Calculated outward shift of the neighbours, defect formation energy and maximum shift of a host atom of point defects in crystals that contain magnesium

Below are the calculated outward shift of the neighbours, defect formation energy and maximum shift of a host atom of 10 point defects in crystals that contain magnesium. All values come from MACE-MPA-0 calculations in MACE.

```
crystal    crystal structure                                                                             defect  mean outward shift of neighbours (Å)  defect formation energy (eV)  max. shift of a host atom (Å)
Mg5Cd2O7                C2/m                                          O vacancy (site 3 of 4), cell of 41 atoms                                   0.0                          5.87                           0.73
MgZn7O8                 P3m1                                         Zn vacancy (site 5 of 7), cell of 47 atoms                                   0.2                          4.43                           0.54
MgO                 P4_2/mnm                                                       Mg vacancy, cell of 31 atoms                                   0.2                          7.42                           0.30
MgZn3O4                 Amm2                                O vacancy (next to 2 Mg and 2 Zn), cell of 31 atoms                                  -0.2                          5.29                           0.25
CaMgTe2                 P3m1      Ca-on-Mg antisite, +1.2% biaxial strain in the (0001) plane, cell of 36 atoms                                   0.2                         -1.13                           0.23
MgZnGe2O6                 R3                                  Zn-on-Ge antisite (site 2 of 2), cell of 40 atoms                                   0.1                          3.58                           0.19
LaMg7                 P4/mmm  Mg vacancy (site 2 of 4), +2% biaxial strain in the (001) plane, cell of 63 atoms                                   0.0                          1.37                           0.10
Li3Mg3Hg2              P-6m2                                                Mg-on-Li antisite, cell of 24 atoms                                   0.0                          0.18                           0.07
Y2MgGe2               P4/mbm                                                        Y vacancy, cell of 29 atoms                                   0.0                          2.83                           0.06
Mg2ZnCdO4                 Pm                                                Mg-on-Zn antisite, cell of 32 atoms                                   0.0                         -2.36                           0.03
```

Of the crystals listed, the Mg vacancy in MgO has the highest defect formation energy (7.42 eV) and the Mg-on-Zn antisite in Mg2ZnCdO4 the lowest (-2.36 eV). The maximum shift of a host atom and the defect formation energy tend to rise together: a larger maximum shift of a host atom usually comes with a higher defect formation energy. The Ca-on-Mg antisite in CaMgTe2 does not follow this tendency: its maximum shift of a host atom is larger than that of the Y vacancy in Y2MgGe2 (0.23 Å compared with 0.06 Å), yet its defect formation energy is lower (-1.13 eV compared with 2.83 eV). Averaged over the 6 crystals that contain oxygen, the defect formation energy is 4.04 eV, compared with 0.81 eV for the rest.